**Crystals of space group I-4m2: computed elastic constant C13, elastic constant C11, elastic constant C44 and minimum optical phonon frequency**

Collected here are the elastic constant C13, elastic constant C11, elastic constant C44 and minimum optical phonon frequency of 13 crystals of space group I-4m2, as obtained from PET-OMat-S calculations in UPET.

```
crystal     C13 (GPa)  C11 (GPa)  C44 (GPa)  min. optical phonon at Γ (cm⁻¹)
Zn2Cd3TeS4         46       85.5       23.9                               31
CaFeCoSb2          62      112.9       31.4                               80
Ni2PdPt           161      239.7       86.7                              140
Ga2TlP3            46      115.8       47.9                               50
Zn5Te2S3           44      101.8       35.5                               45
NbNiRuSi2         147      244.8       56.3                              100
LaCoPtSi2          94      189.0       91.0                              113
HfCoWSi2          156      168.5       32.0                               74
Ga2TlAs3           41       94.7       37.1                               37
Mg5Se3S2           42       76.4       23.6                               55
CsFeMoP2           25       46.4       20.4                               57
CdHg4S5            43       78.5       25.8                               27
Ge2Pb3C            39       67.3       27.7                               30
```

On the whole, a higher elastic constant C11 goes with a higher minimum optical phonon frequency in this table. Zn2Cd3TeS4 and CsFeMoP2 run against this tendency: the elastic constant C11 of Zn2Cd3TeS4 is higher (85.5 GPa against 46.4 GPa), yet its minimum optical phonon frequency is lower (31 cm⁻¹ against 57 cm⁻¹). At one end of the range lies Ni2PdPt, with a minimum optical phonon frequency of 140 cm⁻¹. At the other lies CdHg4S5, with 27 cm⁻¹.